## Data set of films that contain oxygen with density of states near the Fermi level, surface energy and work function

Listed below are the density of states near the Fermi level, surface energy and work function of 7 films that contain oxygen, as calculated with PBEsol in VASP.

| crystal | crystal structure | film | DOS within 0.2 eV of the Fermi level (states/eV per atom) | surface energy (J/m²) | work function (eV) |
|---|---|---|---|---|---|
| TcO2(010) | P2_1/c | 7.1 Å | 0.59 | 1.823 | 5.67 |
| RuO2(110) | Pa-3 | 3.4 Å | 0.83 | 1.635 | 5.22 |
| InCuO2(11-20) | R3m | 5.1 Å | 0.47 | 0.838 | 4.74 |
| TiO(11-20) | WC type | 7.0 Å | 0.87 | 2.439 | 3.78 |
| Ti3O5(001) | Cmcm | 9.9 Å | 0.49 | 1.109 | 3.22 |
| Zr2CO(110) | P4/mmm | 4.6 Å | 0.47 | 1.557 | 2.60 |
| NaLiTi2O4(010) | C2/m | 5.8 Å | 0.37 | 1.463 | 2.51 |

Crystals with a higher density of states near the Fermi level mostly have a higher surface energy as well, though the rule does not hold for every pair. For InCuO2(11-20) and NaLiTi2O4(010) the tendency is reversed: density of states near the Fermi level 0.47 states/eV per atom against 0.37 states/eV per atom, surface energy 0.838 J/m² against 1.463 J/m², so InCuO2(11-20) has the higher density of states near the Fermi level but the lower surface energy. Of all entries, TiO(11-20) has the highest density of states near the Fermi level (0.87 states/eV per atom) and NaLiTi2O4(010) the lowest (0.37 states/eV per atom).